Calculated values of band gap and electron affinity are reported here for 11 sheets that contain selenium. All calculations used LAK as implemented in VASP. The crystal structures were relaxed with rev-vdW-DF2 beforehand.

```
crystal,form,band gap (eV),electron affinity (eV)
Ge4TeSe3,2 layers,0.790,3.41
ZrSe2,3 layers,0.785,5.16
CdPSe3,single layer,2.159,3.87
Ge2SeS,3 layers,1.339,3.44
PdSeO3,2 layers,1.468,3.99
B2SeC,2 layers,0.868,3.13
WSe2,single layer,1.816,3.39
SnSe,4 layers,1.170,3.30
Sn2SeS,2 layers,1.147,3.20
PtSn3Se8,single layer,1.375,4.77
GeSe,single layer,1.373,3.08
```

Sorting the entries by band gap does not produce any clear trend in electron affinity. CdPSe3 has the largest band gap, at 2.159 eV. ZrSe2 has the smallest, at 0.785 eV.